Results for crystals that contain tantalum: mean nearest-neighbour distances

Listed are 8 crystals that contain tantalum with their mean nearest-neighbour distances, as calculated in VASP 6.6.1 with PBE+D3(BJ). The mean atomic mass was derived from the formula alone.

```
crystal,structure,mean atomic mass (u),mean nearest-neighbour distance (Å)
TaPtS4,P2/m,84.0,2.425
Ta3NbS8,Pmm2,74.4,2.462
TaW3Se4S4,P3m1,98.0,2.476
HfTaSe2S2,Pm,96.9,2.526
Ti2TaSnSe8,P2/m,85.6,2.585
TaSnTeS3,P3m1,87.2,2.596
TaSn3Se8,P2/m,97.4,2.661
TaMoSb2Cl2,P-6m2,98.6,2.670
```

In most pairs of crystals, the one with the larger mean nearest-neighbour distance also had the higher mean atomic mass. The comparison of TaSnTeS3 with TaW3Se4S4 ran the other way. With 2.596 Å against 2.476 Å, TaSnTeS3 had the larger mean nearest-neighbour distance, yet its mean atomic mass of 87.2 u was lower than the 98.0 u of TaW3Se4S4. In mean nearest-neighbour distance, the table spanned 2.425 Å (TaPtS4) to 2.670 Å (TaMoSb2Cl2).